Crystals of two elements: calculated density and mean nearest-neighbour distance

The values in the table below are the density and mean nearest-neighbour distance of 15 crystals of two elements, calculated with SevenNet-0+D3(BJ) using SevenNet 0.13.0. The mean atomic mass follows from the formula of each crystal and is not one of the calculated results.

| crystal | density (g/cm³) | mean atomic mass (u) | mean nearest-neighbour distance (Å) |
|---|---|---|---|
| HgS (P6_3mc) | 7.416 | 116 | 2.5663 |
| BiI3 (R-3) | 5.857 | 147 | 3.0875 |
| ZnO (R3m) | 5.562 | 41 | 1.9901 |
| GaSb (zinc blende) | 5.526 | 96 | 2.6536 |
| BaBr2 (Pnma) | 4.825 | 99 | 3.2832 |
| ZrF4 (Ccce) | 4.513 | 33 | 2.1290 |
| Nb2O5 (P2/m) | 4.421 | 38 | 1.9378 |
| In2S3 (Imm2) | 4.262 | 65 | 2.4443 |
| RbI (CsCl type) | 4.224 | 106 | 3.7850 |
| CO2 (P3_221) | 3.395 | 15 | 1.3943 |
| Sr2Si (antifluorite) | 3.176 | 68 | 3.2561 |
| SrH2 (fluorite) | 3.070 | 30 | 2.5065 |
| BeO (P4_2/mnm) | 2.937 | 13 | 1.6161 |
| BeS (zinc blende) | 2.434 | 21 | 2.0876 |
| SiS2 (Ibam) | 2.155 | 31 | 2.1415 |

The mean nearest-neighbour distance follows the mean atomic mass fairly well, in the sense that crystals whose mean atomic mass is higher mostly have a larger mean nearest-neighbour distance too. Not every pair fits, though. ZnO has a mean atomic mass of 41 u and SrH2 one of 30 u, so ZnO is the one with the higher mean atomic mass, and still its mean nearest-neighbour distance of 1.9901 Å is smaller than the 2.5065 Å of SrH2. The same happens with HgS and Sr2Si. At 116 u, HgS has a higher mean atomic mass than Sr2Si (68 u), but its mean nearest-neighbour distance (2.5663 Å) is still smaller than that of Sr2Si (3.2561 Å). The largest mean nearest-neighbour distance belongs to RbI and the smallest mean nearest-neighbour distance belongs to CO2, with values of 3.7850 Å and 1.3943 Å.